Computed values of the maximum zone-centre phonon frequency without LO shift, volume per atom and minimum optical phonon frequency are given for 8 crystals of space group I4mm. We used SevenNet-0 within SevenNet 0.13.0.

| crystal | max. phonon at Γ, no LO shift (cm⁻¹) | volume per atom (Å³) | min. optical phonon at Γ (cm⁻¹) |
|---|---|---|---|
| AlGaInN3 | 650.6 | 11.281 | 87.9 |
| CeZnCuO4 | 487.7 | 12.436 | 78.5 |
| NaNiAgF4 | 441.0 | 13.856 | −30.7 |
| NiPdRuSi6 | 329.8 | 14.920 | −45.9 |
| HfSnPb2O6 | 759.6 | 14.327 | −69.0 |
| TaSbS5 | 453.7 | 35.084 | −143.1 |
| LuYMgO4 | 828.1 | 12.017 | −156.8 |
| GaInBN3 | 1141.7 | 10.383 | −768.2 |

- Crystals with a higher maximum zone-centre phonon frequency without LO shift tend to have a smaller volume per atom. The trend is not strict.
- Compare HfSnPb2O6 with CeZnCuO4. The maximum zone-centre phonon frequency without LO shift is higher for HfSnPb2O6 (759.6 cm⁻¹ against 487.7 cm⁻¹). The volume per atom is larger for HfSnPb2O6 (14.327 Å³ against 12.436 Å³).
- At 35.084 Å³, TaSbS5 shows the largest volume per atom of the set. GaInBN3 shows the smallest, with 10.383 Å³.

Negative entries in the phonon table denote imaginary frequencies. An imaginary frequency indicates that the structure is not stable in this form.